# Ionisation energy, surface energy and minimum direct gap for a set of films with (11-20) faces

This entry collects 11 films with (11-20) faces. For each one, the ionisation energy, surface energy and minimum direct gap were calculated with PBE, and the runs were done in VASP.

| crystal | crystal structure | film | ionisation energy (eV) | surface energy (J/m²) | minimum direct gap (eV) |
|---|---|---|---|---|---|
| KNaCl2(11-20) | R-3m | 6.4 Å | 5.81 | 0.26 | 4.1 |
| GaIn4P5(11-20) | R3m | 4.2 Å | 5.46 | 0.45 | 1.9 |
| ZnCd2SeS2(11-20) | P3m1 | 6.2 Å | 5.83 | 0.29 | 1.8 |
| BP(11-20) | wurtzite | 11.2 Å | 5.43 | 1.60 | 1.6 |
| AlGaIn2P4(11-20) | P3m1 | 6.1 Å | 5.58 | 0.61 | 1.2 |
| Hg5Te3Se2(11-20) | R3m | 4.6 Å | 5.20 | 0.06 | 1.2 |
| ZnHgSe2(11-20) | R3m | 6.3 Å | 5.57 | 0.19 | 1.1 |
| In4SbAs3(11-20) | P3m1 | 8.9 Å | 4.96 | 0.33 | 0.9 |
| InSb(11-20) | wurtzite | 11.7 Å | 4.68 | 0.31 | 0.7 |
| GeTe(11-20) | R3m | 10.5 Å | 4.87 | 0.29 | 0.7 |
| In2SbP(11-20) | R3m | 6.7 Å | 4.85 | 0.41 | 0.7 |

- There is a general tendency for a higher ionisation energy to go with a larger minimum direct gap. Do not expect it to hold for every pair.
- A case that breaks the pattern is AlGaIn2P4(11-20). Its ionisation energy of 5.58 eV is higher than the 5.46 eV of GaIn4P5(11-20), and yet its minimum direct gap, at 1.2 eV, is smaller than the 1.9 eV of GaIn4P5(11-20).
- The 3 crystals that contain antimony have a mean minimum direct gap of 0.8 eV. The others average 1.7 eV.
- The ionisation energy barely separates KNaCl2(11-20) from ZnCd2SeS2(11-20), 5.81 eV against 5.83 eV, while the minimum direct gap does: 4.1 eV for KNaCl2(11-20) and 1.8 eV for ZnCd2SeS2(11-20).